The table lists 10 crystals of space group P-3m1 that contain sulfur together with their band gap and volume per atom. All values were calculated with optB88-vdW in SIESTA.

| crystal | band gap (eV) | volume per atom (Å³) |
|---|---|---|
| HfSnS4 | 0.791 | 22.85 |
| ZrSnS4 | 0.683 | 23.03 |
| HfSeS | 0.450 | 24.21 |
| Sb2S3 | 0.379 | 25.76 |
| TiSnS4 | 0.249 | 21.41 |
| As4SeS | 0.000 | 22.59 |
| Ga2Ge2S5 | 0.000 | 20.01 |
| Sb4SeS | 0.000 | 28.77 |
| Bi4SeS | 0.000 | 31.21 |
| Mo4SeS | 0.000 | 16.90 |

Knowing the band gap of a crystal here tells us little about its volume per atom. The two are not clearly related.